### Calculated Debye temperature, bulk modulus and shear modulus of crystals that contain ruthenium

In the table, 6 crystals that contain ruthenium are listed together with their Debye temperature, bulk modulus and shear modulus, obtained from PET-OMat-S calculations performed in UPET 0.3.1.

```
crystal	structure	elastic Debye temperature (K)	bulk modulus (GPa)	shear modulus (GPa)
MnGa2Ru	P4/mmm	320.35	116.3	47
GaRu2Bi	P2_1	242.54	137.0	41
CuAgIrRu	P4mm	342.50	172.4	84
HfTaRu4Si4	P4/mmm	352.62	205.6	65
TaAlRhRu	P4mm	339.29	209.8	72
TaRuN2	P-3m1	432.83	279.0	99
```

The lowest bulk modulus was calculated for MnGa2Ru, 116.3 GPa, whereas TaRuN2 reaches the highest bulk modulus in the set, 279.0 GPa. A broad positive relation between bulk modulus and Debye temperature is observed: a higher bulk modulus mostly goes with a higher Debye temperature. Compare GaRu2Bi and MnGa2Ru: the bulk modulus is higher for GaRu2Bi (137.0 GPa against 116.3 GPa), whereas the Debye temperature of GaRu2Bi is lower (242.54 K against 320.35 K). This does not follow the tendency. Averaged over the 3 crystals that contain tantalum, the bulk modulus is 231.5 GPa. For the remaining crystals the mean is 141.9 GPa.